**Comparing crystals of space group P-6m2 that contain selenium by minimum optical phonon frequency, maximum zone-centre phonon frequency without LO shift and Fermi velocity**

The following table holds results for 10 crystals of space group P-6m2 that contain selenium, namely their minimum optical phonon frequency, maximum zone-centre phonon frequency without LO shift and Fermi velocity. These were computed with PBEsol in VASP. Unlike the other columns, the mean atomic mass needs no calculation, since it is fixed by the formula alone.

| crystal | min. optical phonon at Γ (cm⁻¹) | max. phonon at Γ, no LO shift (cm⁻¹) | mean atomic mass (u) | mean Fermi velocity (×10⁵ m/s) |
|---|---|---|---|---|
| Nb2SeS | 150 | 347.3 | 74.2 | 4.67 |
| Mn2TeSe | 98 | 183.1 | 79.1 | 3.27 |
| MgCuSe2 | 52 | 320.5 | 61.4 | 3.80 |
| Fe2SeS | 121 | 329.0 | 55.7 | 2.54 |
| Cu2TeSe | 90 | 190.0 | 83.4 | 6.95 |
| Cu2SeS | 92 | 222.2 | 59.5 | 4.77 |
| Co2SeS | 92 | 265.2 | 57.2 | 2.77 |
| BaTaSe2 | -46 | 260.6 | 119.1 | 4.75 |
| SrTaSe2 | -46 | 257.7 | 106.6 | 3.46 |
| Mn2SeS | 101 | 275.6 | 55.2 | 2.95 |

If only the 5 crystals that contain sulfur are considered, the mean minimum optical phonon frequency is 111 cm⁻¹. The remaining crystals give a mean of 30 cm⁻¹. Across most of the table, the crystals with a higher mean atomic mass are the ones with a lower minimum optical phonon frequency. This does not hold for Nb2SeS and Co2SeS. Although Nb2SeS has the higher mean atomic mass of the two (74.2 u against 57.2 u), its minimum optical phonon frequency is higher, at 150 cm⁻¹ against 92 cm⁻¹. The comparison of Mn2TeSe with MgCuSe2 gives a further exception. Although Mn2TeSe reaches a higher mean atomic mass of 79.1 u, compared with 61.4 u for MgCuSe2, its minimum optical phonon frequency (98 cm⁻¹) is higher than that of MgCuSe2 (52 cm⁻¹). In the phonon table, a negative frequency stands for an imaginary one. An imaginary frequency means that the structure is not stable in this form.